## Crystals of two elements: density and volume per atom

For 11 crystals of two elements, the density and volume per atom given here were computed with PBE, using VASP. Unlike the other columns, the mean atomic mass comes from the formula alone and not from the calculations.

| crystal | density (g/cm³) | volume per atom (Å³) | mean atomic mass (u) |
|---|---|---|---|
| Ru2Os (P6/mmm) | 15.3 | 14.2 | 130.79 |
| RbH3 (Cmm2) | 2.5 | 14.7 | 22.12 |
| LiMo3 (Cu3Au type) | 8.2 | 14.8 | 73.70 |
| Si2Ge (I4/mmm) | 4.3 | 16.5 | 42.93 |
| Sc3C (Fm-3m) | 3.6 | 16.7 | 36.72 |
| LaOs3 (Cu3Au type) | 16.5 | 17.8 | 177.40 |
| GaAs3 (Cu3Au type) | 6.2 | 19.7 | 73.62 |
| GaAs (WC type) | 5.8 | 20.6 | 72.32 |
| PtSb (rock salt) | 12.4 | 21.2 | 158.42 |
| Ba3O (Cu3Au type) | 5.1 | 35.1 | 107.00 |
| Na5H (P6/mmm) | 0.9 | 36.7 | 19.33 |

The largest volume per atom in the set belongs to Na5H (36.7 Å³), and the smallest belongs to Ru2Os (14.2 Å³). Whatever the density, the volume per atom varies without any evident dependence on it in this set. The density of a crystal follows from the mean atomic mass and the volume per atom: dividing the first, in u, by the second, in Å³, and multiplying by 1.6605 yields g/cm³.

PBE generally yields volumes a little above the measured ones, and correspondingly densities a little below them.